The table lists the layer spacing, mean nearest-neighbour distance and effective hole mass of 12 sheets that contain selenium, calculated with rev-vdW-DF2 in VASP 6.6.1.

```json
[
  {"crystal": "Sn4TeSe2S", "form": "2 layers", "layer spacing (Å)": 11.64, "mean nearest-neighbour distance (Å)": 2.7613, "hole mass (mₑ)": 0.165},
  {"crystal": "ZrHf4Se10", "form": "2 layers", "layer spacing (Å)": 6.17, "mean nearest-neighbour distance (Å)": 2.6728, "hole mass (mₑ)": 0.178},
  {"crystal": "SnSe", "form": "2 layers", "layer spacing (Å)": 5.80, "mean nearest-neighbour distance (Å)": 2.7462, "hole mass (mₑ)": 0.190},
  {"crystal": "Ga4TeSeS2", "form": "2 layers", "layer spacing (Å)": 8.02, "mean nearest-neighbour distance (Å)": 2.4474, "hole mass (mₑ)": 0.212},
  {"crystal": "GeSnSe2", "form": "3 layers", "layer spacing (Å)": 5.64, "mean nearest-neighbour distance (Å)": 2.6403, "hole mass (mₑ)": 0.264},
  {"crystal": "Ge5Sn3Se5S3", "form": "2 layers", "layer spacing (Å)": 11.13, "mean nearest-neighbour distance (Å)": 2.5696, "hole mass (mₑ)": 0.272},
  {"crystal": "SnSe2", "form": "2 layers", "layer spacing (Å)": 6.06, "mean nearest-neighbour distance (Å)": 2.7414, "hole mass (mₑ)": 0.331},
  {"crystal": "Sn2SeS3", "form": "3 layers", "layer spacing (Å)": 5.95, "mean nearest-neighbour distance (Å)": 2.6169, "hole mass (mₑ)": 0.470},
  {"crystal": "W2TeSe2S", "form": "2 layers", "layer spacing (Å)": 6.72, "mean nearest-neighbour distance (Å)": 2.5130, "hole mass (mₑ)": 0.517},
  {"crystal": "WMoTe3Se", "form": "2 layers", "layer spacing (Å)": 6.91, "mean nearest-neighbour distance (Å)": 2.6391, "hole mass (mₑ)": 0.559},
  {"crystal": "WMoSe4", "form": "2 layers", "layer spacing (Å)": 6.53, "mean nearest-neighbour distance (Å)": 2.5405, "hole mass (mₑ)": 1.475},
  {"crystal": "PdSeO3", "form": "2 layers", "layer spacing (Å)": 6.15, "mean nearest-neighbour distance (Å)": 1.8048, "hole mass (mₑ)": 1.831}
]
```

Crystals with a larger effective hole mass tend to have a smaller mean nearest-neighbour distance, though not in every case. WMoTe3Se runs against this: its effective hole mass is larger than that of Ga4TeSeS2 (0.559 mₑ against 0.212 mₑ), yet its mean nearest-neighbour distance is larger (2.6391 Å against 2.4474 Å). The effective hole mass ranges from 0.165 mₑ for Sn4TeSe2S to 1.831 mₑ for PdSeO3.